Crystals that contain indium: mean nearest-neighbour distance and minimum direct gap

This brief covers 6 crystals that contain indium. Their mean nearest-neighbour distance and minimum direct gap were calculated with SCAN, run in VASP 6.6.1. The mean atomic mass is not a calculated result but follows from the formula.

```
crystal            mean atomic mass (u)  mean nearest-neighbour distance (Å)  minimum direct gap (eV)
In2Se3 (Imm2)                      93.3                                2.563                    0.689
Ga4InP5 (R3m)                      54.9                                2.370                    1.462
Al2GaInS6 (P-3m1)                  43.1                                2.402                    1.538
AlIn2P3 (I-4m2)                    58.3                                2.461                    1.752
In6TeO12 (R-3)                     53.1                                2.023                    1.788
In6MoO12 (R-3)                     51.4                                2.018                    2.743
```

Values of minimum direct gap range from 0.689 eV for In2Se3 to 2.743 eV for In6MoO12. The minimum direct gap and the mean nearest-neighbour distance broadly run in opposite directions: crystals with a larger minimum direct gap generally have a smaller mean nearest-neighbour distance. AlIn2P3 and Ga4InP5 run against this: AlIn2P3 has the larger minimum direct gap (1.752 eV against 1.462 eV), yet its mean nearest-neighbour distance is larger, 2.461 Å against 2.370 Å.